## Data set on crystals that contain oxygen, with birefringence and formation energy

The values below were calculated, not measured. They cover birefringence and formation energy for 10 crystals that contain oxygen and were obtained with LDA in VASP 6.6.1.

| crystal | structure | birefringence, extraordinary less ordinary index | formation energy (eV/atom) |
|---|---|---|---|
| HfO2 | P4_2/nmc | -0.0953 | -3.98 |
| YScO3 | R3c | -0.0699 | -3.96 |
| ZrTiPb2O6 | I4mm | -0.0571 | -2.75 |
| YClO | P4/nmm | -0.0565 | -3.48 |
| LaYO3 | P3m1 | -0.0346 | -3.86 |
| Al2O3 | R-3c | -0.0114 | -3.49 |
| SnO2 | Fd-3m | 0.0000 | -1.43 |
| SrO | rock salt | 0.0000 | -3.12 |
| MgO | rock salt | 0.0000 | -3.13 |
| GeO2 | Fd-3m | 0.0000 | -1.79 |

A tendency showed between formation energy and birefringence: the two mostly rose together. The comparison of ZrTiPb2O6 with Al2O3 ran the other way. With -2.75 eV/atom against -3.49 eV/atom, ZrTiPb2O6 had the higher formation energy, yet its birefringence of -0.0571 was lower than the -0.0114 of Al2O3. YClO and Al2O3 had nearly the same formation energy (-3.48 eV/atom and -3.49 eV/atom) but clearly different birefringence: -0.0565 against -0.0114.